The maximum gap near the Fermi level, change in volume per atom and distance to the site's neighbours of 9 titanium-doped crystals were obtained from PBE calculations run in Quantum ESPRESSO, and the results are tabulated here.

```
crystal    crystal structure                      defect  max. gap near the Fermi level (eV)  change in volume (%)  mean distance to neighbours (Å)
InHF2                 P4/mmm  Ti-doped, cell of 32 atoms                                 1.5                   1.6                             1.86
CrCuGe2O6                 R3  Ti-doped, cell of 40 atoms                                 0.3                   1.2                             2.05
ScAlCl6                  R-3  Ti-doped, cell of 32 atoms                                 2.2                   1.2                             2.42
VAl3O6                    R3  Ti-doped, cell of 40 atoms                                 3.0                   0.4                             2.00
ScInN2                P4/mmm  Ti-doped, cell of 32 atoms                                 0.5                  -0.9                             2.22
TaInSi2O8              I-4m2  Ti-doped, cell of 48 atoms                                 3.4                  -1.0                             2.18
HfO2                P4_2/nmc  Ti-doped, cell of 24 atoms                                 3.5                  -2.1                             1.89
ZrHfO4                  Cmmm  Ti-doped, cell of 24 atoms                                 2.7                  -2.1                             2.01
Zr3HfO8                P-42m  Ti-doped, cell of 24 atoms                                 3.5                  -2.4                             1.88
```

Splitting the table into the 3 crystals that contain hafnium and the rest gave mean maximum gaps near the Fermi level of 3.2 eV and 1.8 eV. In most cases, a larger change in volume per atom went with a smaller maximum gap near the Fermi level. Ti-doped ScAlCl6 and Ti-doped ScInN2 went against this. With a change in volume per atom of 1.2 %, Ti-doped ScAlCl6 exceeded Ti-doped ScInN2, at -0.9 %, yet the maximum gap near the Fermi level of Ti-doped ScAlCl6 was 2.2 eV and thus larger than the 0.5 eV of Ti-doped ScInN2.